## Crystals of 5 elements: density and volume per atom

This table gives the density and volume per atom of 10 crystals of 5 elements. The values come from MACE-MPA-0 calculations run in MACE. The mean atomic mass is not a result of the calculations. It follows from the formula. Whether all of these crystals can be produced is not settled by these calculations. Some are known only as computed structures.

| crystal | mean atomic mass (u) | density (g/cm³) | volume per atom (Å³) |
|---|---|---|---|
| Al2GaIn3As4P2 (C2) | 69 | 4.51 | 25.44 |
| Sc3AlGaInN6 (Cm) | 36 | 5.45 | 10.94 |
| Sr5CaGeSnO2 (Amm2) | 70 | 4.49 | 25.93 |
| LaZrAlPbO6 (F-43m) | 56 | 7.26 | 12.82 |
| Ba4HfTi2SnO12 (Amm2) | 57 | 6.69 | 14.07 |
| Mg2ZnHgSe2S2 (Amm2) | 67 | 4.40 | 25.31 |
| Al2In4Sb2PN3 (Pm) | 69 | 5.35 | 21.46 |
| SrMgZrSnO6 (I-4) | 42 | 5.29 | 13.12 |
| YSc3Ga3In2Sb9 (P31m) | 98 | 6.13 | 26.48 |
| Pt3SnPbTeS (R3m) | 153 | 10.70 | 23.73 |

The mean atomic mass and the volume per atom tend to rise together. Where the mean atomic mass is higher, the volume per atom is mostly larger too. Against the trend, the volume per atom of Pt3SnPbTeS is smaller than that of Al2GaIn3As4P2, at 23.73 Å³ against 25.44 Å³. This holds although the mean atomic mass of Pt3SnPbTeS is higher, at 153 u against 69 u.